Calculated with revTPSS in VASP, the minimum direct gaps of 6 crystals of space group Pm that contain oxygen are set out below. All crystal structures were relaxed beforehand with LDA. The mean atomic mass requires no calculation, being determined by the formula.

| crystal | minimum direct gap (eV) | mean atomic mass (u) |
|---|---|---|
| TaVO5 | 1.37 | 44.6 |
| BaCaZr2O6 | 3.59 | 45.6 |
| TaNbO5 | 2.59 | 50.6 |
| TaSbO5 | 2.45 | 54.7 |
| MgCdSn2O4 | 1.22 | 54.8 |
| BaZr2PbO6 | 3.58 | 62.3 |

At 3.59 eV, the minimum direct gap of BaCaZr2O6 is the largest in the table. The minimum direct gap of MgCdSn2O4, at 1.22 eV, is the smallest. Judged from this table, minimum direct gap and mean atomic mass are not related in any obvious manner. Although their minimum direct gaps are almost equal, at 3.59 eV and 3.58 eV, BaCaZr2O6 and BaZr2PbO6 differ clearly in mean atomic mass: 45.6 u against 62.3 u.